Below are 6 crystals of three elements. For each, the table gives Fermi velocity, formation energy, mean nearest-neighbour distance and density of states near the Fermi level, calculated with r2SCAN in VASP 6.6.1.

| crystal | structure | mean Fermi velocity (×10⁵ m/s) | formation energy (eV/atom) | mean nearest-neighbour distance (Å) | DOS within 0.2 eV of the Fermi level (states/eV per atom) |
|---|---|---|---|---|---|
| Zn2FeSi | Heusler | 4.7 | 0.430 | 2.60 | 0.574 |
| TaWC2 | P3m1 | 3.9 | 0.218 | 2.03 | 0.554 |
| TiVGe2 | Pmm2 | 4.4 | -0.280 | 2.65 | 0.597 |
| CuPbS2 | P4/mmm | 5.0 | -0.166 | 2.67 | 0.552 |
| TaNbW2 | F-43m | 6.8 | -0.065 | 2.79 | 0.694 |
| CoRuMo2 | P3m1 | 4.1 | 0.262 | 2.62 | 0.811 |

The largest mean nearest-neighbour distance belongs to TaNbW2 (2.79 Å). The smallest mean nearest-neighbour distance belongs to TaWC2 (2.03 Å). As a rule, a higher Fermi velocity goes with a larger mean nearest-neighbour distance. Some crystals may not follow it. One exception is Zn2FeSi compared with TiVGe2. The Fermi velocity of Zn2FeSi is higher (4.7 ×10⁵ m/s against 4.4 ×10⁵ m/s). Its mean nearest-neighbour distance, 2.60 Å, is still smaller than the 2.65 Å of TiVGe2.